**Computed volume per atom, density of states near the Fermi level and density for crystals of three elements**

For 12 crystals of three elements, we calculated the volume per atom, density of states near the Fermi level and density. The calculations used optB88-vdW and were carried out in VASP 6.6.1.

```
crystal            volume per atom (Å³)  DOS within 0.2 eV of the Fermi level (states/eV per atom)  density (g/cm³)
Ti2CN (P-6m2)                    11.627                                                        0.4             4.35
TiAlAs (Fdd2)                    16.084                                                        0.4             5.15
Co2NiSi6 (P-3m1)                 13.039                                                        0.2             4.88
AlNi2Ag (F-43m)                  13.164                                                        0.6             7.95
BSbN2 (P-6m2)                    12.544                                                        0.5             5.31
TaCo6W (P-6m2)                   11.670                                                        1.0            12.78
LiAl2Rh (Heusler)                13.722                                                        0.4             4.96
Al2CuRh (Heusler)                13.500                                                        0.4             6.78
NiCu2Bi (Heusler)                15.777                                                        0.4            10.39
LiPd2Sn (Heusler)                15.958                                                        0.4             8.81
NiCu2Pb (Heusler)                15.156                                                        0.5            10.76
WSi2C3 (P3m1)                    11.374                                                        0.3             6.72
```

The volume per atom spans a range from 11.374 Å³ for WSi2C3 to 16.084 Å³ for TiAlAs. In this table, the density and the volume per atom show no clear relation. Density is mass per volume, counted atom by atom. The mean atomic mass in u, divided by the volume per atom in Å³, gives it. A factor of 1.6605 turns that into g/cm³. Crystals that contain copper number 3 here. They have a mean volume per atom of 14.811 Å³, while the others have one of 13.242 Å³.